**Results for crystals that contain ruthenium: densities of states near the Fermi level**

For 11 crystals that contain ruthenium, the densities of states near the Fermi level were calculated with PBE, using CP2K 2026.2, and are collected in the table below. Before these calculations, the structures had been relaxed with PBEsol. The mean atomic mass in the table is fixed by the formula of each crystal, so no calculation is needed for it.

| crystal | DOS within 0.2 eV of the Fermi level (states/eV per atom) | mean atomic mass (u) |
|---|---|---|
| Ni3IrRu4 (Fmm2) | 1.254 | 96.6 |
| HfRuSn2O6 (Fm-3m) | 0.283 | 61.3 |
| NbRuN2 (P-3m1) | 0.581 | 55.5 |
| Rh5Ru (C2/m) | 1.085 | 102.6 |
| LiRuP (P-62m) | 0.285 | 46.3 |
| Ni2PtRuGe4 (Pm) | 0.304 | 88.0 |
| SrRu2As2 (I4/mmm) | 0.341 | 87.9 |
| Ga4Ru3 (C2/m) | 0.747 | 83.2 |
| Cu5AgPtRu (Pmm2) | 0.527 | 90.2 |
| HfRuPb2O6 (P4/mmm) | 0.470 | 79.0 |
| TiNiRuW (F-43m) | 1.079 | 97.9 |

The mean atomic mass mostly follows the density of states near the Fermi level: crystals with a higher density of states near the Fermi level generally show a higher mean atomic mass. Compare NbRuN2 with Ni2PtRuGe4: the density of states near the Fermi level is higher for NbRuN2 (0.581 states/eV per atom) than for Ni2PtRuGe4 (0.304 states/eV per atom), while the mean atomic mass of NbRuN2 (55.5 u) is lower than that of Ni2PtRuGe4 (88.0 u). This is an exception to the tendency.